**Point defects in crystals that contain germanium: outward shift of the neighbours and maximum shift of a host atom from calculation**

Using VASP 6.6.1 at the PBEsol level, the outward shift of the neighbours and maximum shift of a host atom were worked out for 15 point defects in crystals that contain germanium, as the table shows.

```
crystal       crystal structure                                                     defect  mean outward shift of neighbours (Å)  max. shift of a host atom (Å)
Cs2Ge2Br3Cl3                 Cm                 Cl vacancy (1-fold site), cell of 29 atoms                                 -0.57                          0.579
ZrHfSiGeO8                I-4m2                 O vacancy (next to 1 Ge), cell of 35 atoms                                 -0.37                          0.419
Si4Ge3C                     R3m                 Si vacancy (site 1 of 4), cell of 31 atoms                                 -0.32                          0.346
SiGeSn2O8                    C2                        Si-on-Sn antisite, cell of 24 atoms                                 -0.32                          0.376
ScInSiGeO7                   P1                  O vacancy (site 3 of 7), cell of 32 atoms                                 -0.17                          0.722
SiGe5N8                      Pm                  N vacancy (site 1 of 8), cell of 27 atoms                                 -0.09                          0.339
Al4GeO8                    C2/m        O vacancy (next to 2 Al and 1 Ge), cell of 25 atoms                                 -0.04                          0.266
WMoSi2Ge2                  P4mm  Si vacancy (next to 5 Ge, 4 Mo and 1 W), cell of 23 atoms                                 -0.03                          0.195
Y2MgGe2                  P4/mbm                                Y vacancy, cell of 29 atoms                                 -0.03                          0.095
MoSiGe                     I4mm                               Ge vacancy, cell of 26 atoms                                 -0.02                          0.185
TiGeO4                     Cmmm        O vacancy (next to 2 Ge and 1 Ti), cell of 23 atoms                                  0.01                          0.134
Mg4SiGeO8                  P3m1                 Mg vacancy (site 2 of 2), cell of 27 atoms                                  0.07                          0.079
Si5GeSn2                   Amm2                        Sn-on-Ge antisite, cell of 32 atoms                                  0.13                          0.143
Mg2GeSnO6                    R3          Sn-on-Mg antisite (site 2 of 2), cell of 40 atoms                                  0.16                          0.246
MgZnGe2Sb4                  I-4                        Sb-on-Zn antisite, cell of 32 atoms                                  0.26                          0.272
```

Where the maximum shift of a host atom was larger, the outward shift of the neighbours was usually smaller. One exception was the Sb-on-Zn antisite in MgZnGe2Sb4 compared with the Y vacancy in Y2MgGe2. Its maximum shift of a host atom was larger, at 0.272 Å versus 0.095 Å, but its outward shift of the neighbours, at 0.26 Å, was larger than the -0.03 Å of the Y vacancy in Y2MgGe2. For the 4 crystals that contain magnesium, the average maximum shift of a host atom was 0.173 Å. The remaining crystals averaged 0.337 Å.